### Density of states near the Fermi level and maximum atomic spin moment calculated for point defects in crystals that contain ruthenium

The table below gives density of states near the Fermi level and maximum atomic spin moment for 14 point defects in crystals that contain ruthenium. All values were obtained from PBE calculations carried out in VASP 6.6.1.

| crystal | crystal structure | defect | DOS within 0.4 eV of the Fermi level (states/eV per atom) | max. spin moment of an atom (μB) |
|---|---|---|---|---|
| GdRu2Si2 | I4/mmm | 10% Au | 0.5 | 6.80 |
| GdPdRuSi2 | I-4m2 | Pd-on-Si antisite, cell of 25 atoms | 0.6 | 6.79 |
| Al4Cu2PtRu | Cmm2 | 25% Fe | 0.5 | 2.76 |
| MnBe4Ru | P6_3mc | Be-on-Ru antisite, cell of 36 atoms | 0.4 | 2.72 |
| FeNi4Ru3 | R-3m | 25% Co | 1.4 | 2.65 |
| TaNbCoRu5 | Immm | Mn-doped, cell of 32 atoms | 1.1 | 1.68 |
| Sr2RuSnO6 | I4/m | 8.33% N | 0.4 | 1.47 |
| Sr2HfRuO6 | I4/m | 8.33% Cl | 0.3 | 1.28 |
| IrRu3O8 | Pmmm | Fe-doped, cell of 24 atoms | 0.6 | 1.23 |
| Au4Ru | R-3m | 25% Pt, +1.5% biaxial strain in the (0001) plane | 0.7 | 0.89 |
| Ba2TiRuO6 | P4/mmm | Nb-doped, cell of 40 atoms | 0.3 | 0.74 |
| Co3RuSi4 | R3 | 12.5% Bi | 0.5 | 0.44 |
| BaSrRu2O6 | Amm2 | N-doped, cell of 30 atoms | 0.5 | 0.44 |
| TiIr2RuO8 | Pmmm | Ru-on-Ir antisite (site 2 of 2), cell of 24 atoms | 0.5 | 0.29 |

Among these crystals, GdRu2Si2 with 10% Au has the largest maximum atomic spin moment, 6.80 μB, and the Ru-on-Ir antisite in TiIr2RuO8 the smallest, 0.29 μB. The data give no clear sign that the density of states near the Fermi level depends on the maximum atomic spin moment.